The mean nearest-neighbour distance and formation energy of 10 crystals that contain cobalt are given below. Each value is a calculated result. The calculations used LDA in VASP.

| crystal | mean nearest-neighbour distance (Å) | formation energy (eV/atom) |
|---|---|---|
| CoNi2Si6 (Cmcm) | 2.29 | −0.553 |
| In3CoNi2 (Cmmm) | 2.55 | −0.167 |
| TaMnAlCo (F-43m) | 2.53 | −0.439 |
| Zn3CoAu (P3m1) | 2.43 | −0.035 |
| Tl3CoAu (P3m1) | 2.74 | 0.251 |
| CoSi2 (fluorite) | 2.29 | −0.617 |
| YScGa10Co2 (Pmmm) | 2.51 | −0.535 |
| Al6Co2Ni (P-3m1) | 2.40 | −0.390 |
| GaCo2CuO4 (C2/m) | 1.88 | −1.228 |
| TiVCo2Si2 (P2_1/m) | 2.32 | −0.799 |

- The formation energy mostly grows with the mean nearest-neighbour distance. A few crystals may break this pattern.
- Compare TaMnAlCo with Zn3CoAu. The mean nearest-neighbour distance is larger for TaMnAlCo, at 2.53 Å against 2.43 Å. The formation energy of TaMnAlCo, −0.439 eV/atom, is nevertheless lower than that of Zn3CoAu, −0.035 eV/atom.
- Tl3CoAu has the highest formation energy in the table, at 0.251 eV/atom. GaCo2CuO4 has the lowest, at −1.228 eV/atom.